The table lists the band gap and mean nearest-neighbour distance of 8 crystals of space group R-3c, calculated with PBE in SIESTA.

```
crystal   band gap (eV)  mean nearest-neighbour distance (Å)
ZnCO3               3.7                                 1.47
ScBO3               4.2                                 1.54
Ti2O3               0.0                                 2.02
Zr3N                0.0                                 2.27
Zr3C                0.0                                 2.31
TaCu5               0.0                                 2.58
Cu5Mo               0.0                                 2.58
Cs4BaBr6            4.4                                 3.40
```

With 3.40 Å, Cs4BaBr6 showed the largest mean nearest-neighbour distance of all entries. At the other end, the mean nearest-neighbour distance of ZnCO3 was 1.47 Å. No clear relation between the band gap and the mean nearest-neighbour distance was found in this table.